**Density and lattice parameter a of crystals with the Heusler structure that contain tin**

In this example, 11 crystals with the Heusler structure that contain tin are compared. Their density and lattice parameter a were calculated with MACE-MPA-0, using MACE. It should be kept in mind that the mean atomic mass follows from the formula and is not a result of the calculations.

```
crystal,density (g/cm³),a (Å),mean atomic mass (u)
MnNi2Sn,8.66,6.0666,72.76
CoCu2Sn,9.06,6.0668,76.18
TiNi2Sn,8.26,6.1120,70.99
Ni2AgSn,9.69,6.1777,85.99
InNi2Sn,9.19,6.3295,87.73
LiPd2Sn,8.79,6.3483,84.62
Cu2AgSn,9.13,6.3609,88.42
NiAu2Sn,13.70,6.5193,142.84
CoAg2Sn,9.37,6.5326,98.35
CoAu2Sn,13.43,6.5629,142.90
MnAg2Sn,8.62,6.6954,97.35
```

The lowest density in this set, 8.26 g/cm³, belongs to TiNi2Sn, and the highest density, 13.70 g/cm³, belongs to NiAu2Sn. As a rule, crystals with a higher mean atomic mass are seen to have a higher density as well, although there are exceptions. An exception to this tendency is formed by MnAg2Sn and CoCu2Sn. The mean atomic mass of MnAg2Sn is higher (97.35 u against 76.18 u), yet its density (8.62 g/cm³) is lower than that of CoCu2Sn (9.06 g/cm³). The lower density of MnAg2Sn may seem surprising, since its atoms are heavier than those of CoCu2Sn. The reason is that each atom occupies more space, 18.76 Å³ against 13.96 Å³.